# Table of volume per atom, formation energy and band gap for crystals of space group R3c that contain selenium

For 10 crystals of space group R3c that contain selenium, the volume per atom, formation energy and band gap were calculated with PBEsol in GPAW 26.7.0 and collected in the table below. The mean atomic mass in the table was not a result of the calculations but followed from the formula.

\begin{tabular}{lrrrr}
\hline
crystal & volume per atom (Å³) & formation energy (eV/atom) & mean atomic mass (u) & band gap (eV) \\
\hline
Cu3AsSe3 & 18.645 & -0.064 & 71.78 & 0.227 \\
CuGeSe3 & 20.174 & -0.084 & 74.62 & 0.000 \\
CdGeSe3 & 23.309 & -0.197 & 84.39 & 0.000 \\
ZnGeSe3 & 21.197 & -0.220 & 74.98 & 0.000 \\
MgGeSe3 & 22.319 & -0.514 & 66.77 & 0.161 \\
AlGaSe3 & 20.849 & -0.622 & 66.72 & 0.193 \\
LiNbSe3 & 21.507 & -0.764 & 67.35 & 0.450 \\
LiTaSe3 & 21.414 & -0.765 & 84.96 & 0.544 \\
Na3AsSe3 & 24.376 & -0.767 & 54.40 & 1.659 \\
CaGeSe3 & 28.355 & -0.777 & 69.92 & 0.958 \\
\hline
\end{tabular}

The volume per atom was largest for CaGeSe3 and smallest for Cu3AsSe3, with values of 28.355 Å³ and 18.645 Å³. In most pairs of crystals, the one with the larger volume per atom had the lower formation energy. CdGeSe3 and AlGaSe3 did not fit this. The volume per atom of CdGeSe3 was larger (23.309 Å³ against 20.849 Å³), but its formation energy, −0.197 eV/atom, was higher than the −0.622 eV/atom of AlGaSe3. The volume per atom was about the same for ZnGeSe3 (21.197 Å³) and LiTaSe3 (21.414 Å³), while the formation energy was not: −0.220 eV/atom for ZnGeSe3, −0.765 eV/atom for LiTaSe3.